The change in volume per atom, substitution energy and distance to the site's neighbours of 12 point defects in crystals that contain magnesium were determined by PET-OMat-S+D3(BJ) calculations in UPET and are presented below.

```
crystal	crystal structure	defect	change in volume (%)	substitution energy (eV)	mean distance to neighbours (Å)
MgGa2GeN4	I-4	Sc-doped, cell of 40 atoms	1.2	-1.80	2.054
MgZnTe2	P-4m2	Cl-doped, cell of 32 atoms	0.2	-0.61	2.879
Mg2TeSe	P-4m2	Br-doped, cell of 32 atoms	-0.5	-0.22	2.775
MgZn3SeS3	R3m	Ga-doped, cell of 32 atoms	0.2	0.94	2.347
MgTe	R3m	As-doped, cell of 42 atoms	-0.8	1.18	2.518
MgZn2S3	R3m	Ga-doped, cell of 24 atoms	0.8	1.20	2.367
Mg3CdS4	R3m	Cu-doped, −1.5% biaxial strain in the (111) plane, cell of 32 atoms	-1.1	1.52	2.318
KMgAs	P4/nmm	Cu-doped, cell of 24 atoms	-2.3	1.81	2.656
Mg3ZnO4	Pm-3m	Ag-doped, cell of 32 atoms	2.2	3.64	2.244
MgZnSiGeO6	R3	Cd-doped, cell of 40 atoms	2.6	4.27	2.250
MgSe	zinc blende	Pt-doped, cell of 54 atoms	-0.3	4.32	2.523
MgAlInO4	R3m	Pb-doped, cell of 28 atoms	6.1	6.80	2.196
```

The change in volume per atom ranges from -2.3 % for Cu-doped KMgAs to 6.1 % for Pb-doped MgAlInO4. The data indicate an inverse tendency: where the distance to the site's neighbours is larger, the change in volume per atom is mostly smaller. This tendency is not without exceptions. Although Cl-doped MgZnTe2 has the larger distance to the site's neighbours (2.879 Å against 2.318 Å for Cu-doped Mg3CdS4), its change in volume per atom of 0.2 % is larger than that of Cu-doped Mg3CdS4, -1.1 %.

Each defect is taken to be neutral, and its energy is defined relative to the pure elements with which atoms are exchanged.